### The defect formation energy, density of states near the Fermi level and outward shift of the neighbours of some tantalum vacancies in crystals that contain tungsten

For 6 tantalum vacancies in crystals that contain tungsten, we worked out the defect formation energy, density of states near the Fermi level and outward shift of the neighbours. The method was PBE, and the program was the unnamed code. The table shows the values.

| crystal | crystal structure | defect | defect formation energy (eV) | DOS within 0.4 eV of the Fermi level (states/eV per atom) | mean outward shift of neighbours (Å) |
|---|---|---|---|---|---|
| TaW2N3 | P-6m2 | Ta vacancy, cell of 23 atoms | 0.0 | 0.316 | 0.1 |
| TaWN2 | Pmm2 | Ta vacancy (site 2 of 2), cell of 23 atoms | 0.6 | 0.298 | 0.1 |
| TaW2Mo2N5 | P-6m2 | Ta vacancy, cell of 39 atoms | 1.2 | 0.483 | 0.1 |
| TaWO4 | P-42_1m | Ta vacancy, cell of 23 atoms | 2.7 | 0.409 | 0.1 |
| TaW | Cmmm | Ta vacancy, cell of 31 atoms | 3.5 | 0.740 | −0.1 |
| TaW2 | Fmmm | Ta vacancy, −1.2% biaxial strain in the (001) plane, cell of 35 atoms | 3.6 | 0.555 | 0.0 |

The outward shift of the neighbours and the density of states near the Fermi level tend to move in opposite directions. A crystal with a larger outward shift of the neighbours usually has a lower density of states near the Fermi level. The density of states near the Fermi level is highest for the Ta vacancy in TaW, at 0.740 states/eV per atom. It is lowest for the Ta vacancy in TaWN2, at 0.298 states/eV per atom.

The defects are neutral. Their energies are for atoms exchanged with the pure elements.